Below are the density of states near the Fermi level and outward shift of the neighbours of 10 point defects in crystals that contain germanium. The values come from PBEsol calculations done in Quantum ESPRESSO 7.5, not from measurement.

```
crystal	crystal structure	defect	DOS within 0.4 eV of the Fermi level (states/eV per atom)	mean outward shift of neighbours (Å)
W2Ge3	I4/mmm	W vacancy, cell of 24 atoms	0.552	-0.008
NbGe2	P6_222	Nb vacancy, cell of 26 atoms	0.366	-0.048
Si3Ge2C	I-4m2	Si-on-Ge antisite, cell of 30 atoms	0.079	-0.077
Ge5Sn	P3m1	Ge vacancy (site 3 of 5), cell of 23 atoms	0.249	-0.457
Si5Ge3C2	R3m	C vacancy (site 2 of 2), cell of 29 atoms	0.223	-0.212
Si4GeC3	Pmm2	Ge vacancy, cell of 31 atoms	0.091	-0.234
Si3Ge2Sn2C3	R3m	Ge vacancy (3-fold site), cell of 29 atoms	0.179	-0.590
W3Si4Ge2	Fmm2	Si vacancy (next to 2 Ge, 3 Si and 5 W), cell of 26 atoms	0.340	-0.010
NbW2Si5Ge	Cm	Si vacancy (site 5 of 5), cell of 26 atoms	0.357	-0.023
Ti4Si7Ge	C2	Ge-on-Si antisite (site 4 of 5), cell of 24 atoms	0.367	0.024
```

In most cases, the crystal with the larger outward shift of the neighbours also has the higher density of states near the Fermi level. Compare the Si-on-Ge antisite in Si3Ge2C and the Ge vacancy in Ge5Sn: the Si-on-Ge antisite in Si3Ge2C has a larger outward shift of the neighbours, -0.077 Å against -0.457 Å, and still its density of states near the Fermi level of 0.079 states/eV per atom is lower than the 0.249 states/eV per atom of the Ge vacancy in Ge5Sn.

A further exception is the Si vacancy in W3Si4Ge2 compared with the Nb vacancy in NbGe2. The outward shift of the neighbours of the Si vacancy in W3Si4Ge2 is larger (-0.010 Å versus -0.048 Å), while its density of states near the Fermi level is lower (0.340 states/eV per atom versus 0.366 states/eV per atom). The W vacancy in W2Ge3 has the highest density of states near the Fermi level in the table, 0.552 states/eV per atom, and the Si-on-Ge antisite in Si3Ge2C the lowest, 0.079 states/eV per atom.